### Crystals of space group P-6m2: volume per atom and formation energy

For 10 crystals of space group P-6m2, volume per atom and formation energy were calculated with VASP at the LDA level, and the results are collected below.

```
crystal     volume per atom (Å³)  formation energy (eV/atom)
Pd3Ir                      14.14                       0.077
Pt3Ru3W2                   14.20                      -0.199
GaInPd4                    15.02                      -0.528
ScTi6Nb                    16.92                       0.058
ReMoSe2S2                  18.36                      -0.574
VTl2CS                     18.73                       0.284
Ba2AgAuAs2                 25.83                      -0.902
Ba2AgAuSb2                 29.27                      -0.882
Y4As2Te3                   29.48                      -0.974
Ba2AgAuBi2                 30.67                      -0.754
```

Ranked by volume per atom, Ba2AgAuBi2 stands at the top with 30.67 Å³ and Pd3Ir at the bottom with 14.14 Å³. With some exceptions, the crystals whose formation energy is higher show a smaller volume per atom. Against this trend, VTl2CS has a higher formation energy than Pt3Ru3W2 (0.284 eV/atom and -0.199 eV/atom), but its volume per atom of 18.73 Å³ is larger than the 14.20 Å³ of Pt3Ru3W2. Going down the group in Ba2AgAuAs2 25.83 Å³, Ba2AgAuSb2 29.27 Å³, Ba2AgAuBi2 30.67 Å³, the volume per atom increases every time. Of the crystals listed, 3 contain barium. Their mean volume per atom is 28.59 Å³, while the remaining ones average 18.12 Å³.